Each row of the table is one of 15 crystals that contain zinc. The columns hold transverse speed of sound and formation energy. These were obtained from calculations with PBE in VASP.

```
crystal               transverse speed of sound (km/s)  formation energy (eV/atom)
LuZnAlPd (F-43m)                                 1.611                      -0.622
Zn3Hg3Te2Se3S (P31m)                             1.651                      -0.372
ZnCdHgS3 (Cm)                                    1.955                      -0.508
ZnPt3 (Cu3Au type)                               1.971                      -0.315
Zn2CdTeS2 (Imm2)                                 2.123                      -0.595
ZnPd (P4/mmm)                                    2.265                      -0.553
ZnSiCl6 (R-3)                                    2.268                      -0.915
MgZn3Te2S2 (P3m1)                                2.292                      -0.733
MnZnSO (P3m1)                                    2.553                      -0.971
Zn3CdS4 (P-43m)                                  2.584                      -0.746
Zn2In2O5 (P6_3/mmc)                              2.679                      -1.439
Zn4SO3 (P-43m)                                   2.739                      -1.200
Zn2SnO4 (spinel)                                 2.751                      -1.408
MgZn5O6 (P31m)                                   2.885                      -1.645
Ta2Zn2O7 (Fd-3m)                                 3.150                      -2.169
```

Crystals with a higher transverse speed of sound mostly have a lower formation energy. ZnPt3 and LuZnAlPd are an example of an exception. Although the transverse speed of sound of ZnPt3 is higher, at 1.971 km/s against 1.611 km/s, its formation energy is higher, at -0.315 eV/atom against -0.622 eV/atom. The mean transverse speed of sound is 2.793 km/s for the 6 crystals that contain oxygen and 2.080 km/s for all others.